For 12 films with (11-20) faces that contain arsenic, electron affinity, ionisation energy and minimum direct gap were calculated with PBEsol, using SIESTA 5.4.2. The results are collected below. The crystal structures had been relaxed with PBE before these calculations.

| crystal | crystal structure | film | electron affinity (eV) | ionisation energy (eV) | minimum direct gap (eV) |
|---|---|---|---|---|---|
| Ga2In3AsP4(11-20) | R3m | 8.2 Å | 3.81 | 5.12 | 1.39 |
| GaInAsN(11-20) | P3m1 | 3.7 Å | 3.74 | 5.12 | 1.38 |
| Ga3SbAsP(11-20) | P3m1 | 8.2 Å | 3.83 | 4.81 | 1.20 |
| Al2In3As4P(11-20) | R3m | 6.3 Å | 4.60 | 5.12 | 0.58 |
| Ga3AlAs4(11-20) | P3m1 | 8.1 Å | 3.77 | 5.22 | 1.61 |
| AlIn2Sb2As(11-20) | P3m1 | 6.7 Å | 4.46 | 4.75 | 0.50 |
| Al3Ga2As5(11-20) | R3m | 4.1 Å | 3.57 | 5.40 | 1.97 |
| Ga5Sb3As2(11-20) | R3m | 8.5 Å | 3.86 | 4.66 | 0.97 |
| GaInSbAs(11-20) | R3m | 6.6 Å | 4.40 | 4.75 | 0.53 |
| AlGaAsN(11-20) | R3m | 3.5 Å | 3.26 | 5.43 | 2.18 |
| AlGa2As3(11-20) | P3m1 | 4.1 Å | 3.59 | 5.36 | 1.84 |
| Ga5SbAs4(11-20) | R3m | 8.3 Å | 3.82 | 4.82 | 1.11 |

AlGaAsN(11-20) and Ga5Sb3As2(11-20) mark the two ends of the range in ionisation energy, with 5.43 eV and 4.66 eV. Most crystals with a higher ionisation energy also have a larger minimum direct gap, with some exceptions.

Compare Al2In3As4P(11-20) and Ga3SbAsP(11-20). With 5.12 eV, the ionisation energy of Al2In3As4P(11-20) is higher than the 4.81 eV of Ga3SbAsP(11-20), yet its minimum direct gap, 0.58 eV, is smaller than 1.20 eV. The mean ionisation energy is 4.76 eV among the 5 crystals that contain antimony and 5.25 eV among the others.